Values of maximum atomic spin moment and maximum gap near the Fermi level were computed with vdW-DF2 in SIESTA 5.4.2 for 8 point defects in crystals that contain oxygen. They are listed below. The crystal structures had been relaxed with r2SCAN before these calculations.

```
crystal    crystal structure                            defect  max. spin moment of an atom (μB)  max. gap near the Fermi level (eV)
MgScGaO4                Imma      Mg vacancy, cell of 27 atoms                             0.497                               2.574
Mg5ZnO6                 C2/m         N-doped, cell of 24 atoms                             0.536                               2.971
Rb3NbO8                I-42m         P-doped, cell of 24 atoms                             0.712                               1.020
MgCdSn2O6                 R3         V-doped, cell of 40 atoms                             0.899                               1.857
LaNbO4                I4_1/a        Re-doped, cell of 48 atoms                             1.239                               2.509
NiMoO4                  P2/c         F-doped, cell of 24 atoms                             1.446                               0.315
MoO2                fluorite         F-doped, cell of 48 atoms                             1.639                               0.269
LiLa2FeO6                R-3  O interstitial, cell of 41 atoms                             2.284                               0.626
```

A larger maximum gap near the Fermi level usually goes together with a smaller maximum atomic spin moment in this table. Re-doped LaNbO4 has a larger maximum gap near the Fermi level than P-doped Rb3NbO8 (2.509 eV against 1.020 eV), but its maximum atomic spin moment is larger (1.239 μB against 0.712 μB).